Crystals that contain strontium, calculated Debye temperature, formation energy, Poisson's ratio and elastic constant C13

In the table, 8 crystals that contain strontium are given with their Debye temperature, formation energy, Poisson's ratio and elastic constant C13, which were obtained from SevenNet-0 calculations in SevenNet.

| crystal | elastic Debye temperature (K) | formation energy (eV/atom) | Poisson's ratio | C13 (GPa) |
|---|---|---|---|---|
| Sr4Bi2O (I4/mmm) | 159.18 | -1.49 | 0.3310 | 25.5 |
| BaSrNb2O6 (P4/mmm) | 470.45 | -2.80 | 0.3189 | 101.6 |
| Sr3Hf2TaO9 (P-3m1) | 429.99 | -3.21 | 0.3019 | 121.8 |
| Sr2NF (R-3m) | 300.63 | -1.88 | 0.2959 | 32.6 |
| Sr2NbSnO6 (P4/mmm) | 480.84 | -2.50 | 0.2865 | 76.5 |
| Sr4P2O (I4/mmm) | 291.75 | -1.55 | 0.2777 | 33.2 |
| Sr2TiPbO6 (P4/mmm) | 475.47 | -2.38 | 0.2585 | 70.3 |
| Sr2NbAlO6 (P4/mmm) | 617.17 | -2.93 | 0.2532 | 100.1 |

- For Sr4Bi2O, a formation energy of -1.49 eV/atom is calculated, which is the highest in the table. The lowest formation energy is that of Sr3Hf2TaO9, -3.21 eV/atom.
- A tendency can be seen for the elastic constant C13 to be lower in crystals whose formation energy is higher.
- An exception is found for BaSrNb2O6 and Sr2NbAlO6: the formation energy of BaSrNb2O6 is higher (-2.80 eV/atom against -2.93 eV/atom), yet its elastic constant C13 is higher (101.6 GPa against 100.1 GPa).
- The mean formation energy is -2.74 eV/atom for the 3 crystals that contain niobium and -2.10 eV/atom for all others.